# Results for crystals of space group P4/mmm: Poisson's ratio, longitudinal speed of sound and density

The table below lists Poisson's ratio, longitudinal speed of sound and density for 10 crystals of space group P4/mmm. All values were calculated with LDA in SIESTA.

| crystal | Poisson's ratio | longitudinal speed of sound (km/s) | density (g/cm³) |
|---|---|---|---|
| Y2PN | 0.21 | 6.750 | 5.16 |
| Ba2ZrSnO6 | 0.24 | 6.707 | 6.83 |
| FeNi | 0.29 | 6.635 | 9.21 |
| Li6BrClO2 | 0.19 | 6.589 | 2.74 |
| ScAlAs2 | 0.27 | 5.648 | 4.86 |
| NbIr | 0.32 | 5.541 | 15.49 |
| SrAgO2 | 0.28 | 5.519 | 6.68 |
| CaMgSe2 | 0.23 | 5.198 | 4.12 |
| CuIr | 0.37 | 4.746 | 16.87 |
| GaInAs2 | 0.32 | 4.226 | 6.73 |

Sorting by Poisson's ratio roughly sorts by density too. A higher Poisson's ratio mostly means a higher density. SrAgO2 and Ba2ZrSnO6 go against this. SrAgO2 has the higher Poisson's ratio (0.28 against 0.24), yet its density is lower: 6.68 g/cm³ against 6.83 g/cm³. The density ranges from 2.74 g/cm³ for Li6BrClO2 to 16.87 g/cm³ for CuIr. LDA usually gives volumes slightly smaller than measured. Densities are therefore slightly too high.